### Worked example: formation energy, mean nearest-neighbour distance and minimum direct gap of crystals of space group Amm2

Consider the following 9 crystals of space group Amm2. Their formation energy, mean nearest-neighbour distance and minimum direct gap were calculated using VASP at the r2SCAN level, and the results are given in the table.

| crystal | formation energy (eV/atom) | mean nearest-neighbour distance (Å) | minimum direct gap (eV) |
|---|---|---|---|
| In4AsP3 | −0.371 | 2.5669 | 0.737 |
| Ga3InAs4 | −0.416 | 2.4764 | 0.389 |
| Ga4SbP3 | −0.376 | 2.3951 | 0.438 |
| Ga3InAsP3 | −0.452 | 2.3914 | 1.307 |
| K2NbSbO6 | −2.304 | 2.1191 | 2.259 |
| BaCaTi2O6 | −3.440 | 2.0394 | 2.793 |
| MgZn2CdO4 | −1.803 | 1.9895 | 1.152 |
| ZrHfSi2O8 | −2.902 | 1.8535 | 3.839 |
| TaNb2AsO10 | −2.469 | 1.8109 | 3.565 |

As a general tendency, where the minimum direct gap is larger, the formation energy is lower. This does not hold for every pair. Although the minimum direct gap of In4AsP3 (0.737 eV) is larger than that of Ga3InAs4 (0.389 eV), the formation energy of In4AsP3 is higher: −0.371 eV/atom against −0.416 eV/atom.